For 8 crystals that contain silver, the transverse speed of sound and elastic constant C13 were calculated with MACE-MPA-0. The program used was MACE 0.3.16. The table below shows the results.

\begin{tabular}{lrrr}
\hline
crystal & structure & transverse speed of sound (km/s) & C13 (GPa) \\
\hline
TiAlCoAg & P4mm & 2.787 & 102.54 \\
TiAlNiAg & P4mm & 2.707 & 106.60 \\
AlCo2Ag & P4/mmm & 2.638 & 124.71 \\
CoAg & WC type & 2.240 & 67.62 \\
AgSnBO4 & I-4 & 1.935 & 69.75 \\
Ni3Ag3Sn2 & P4mm & 1.735 & 73.65 \\
Mn2In8CuAg & P422 & 1.608 & 38.94 \\
Ca2AlAgTe4 & I-42m & 1.322 & 29.18 \\
\hline
\end{tabular}

The elastic constant C13 and the transverse speed of sound tend to rise together: a higher elastic constant C13 usually goes with a higher transverse speed of sound. Compare AlCo2Ag and TiAlCoAg. AlCo2Ag has the higher elastic constant C13, 124.71 GPa against 102.54 GPa. Its transverse speed of sound, however, is lower: 2.638 km/s against 2.787 km/s. Averaged over the 3 crystals that contain cobalt, the elastic constant C13 is 98.29 GPa. Averaged over the rest, it is 63.62 GPa.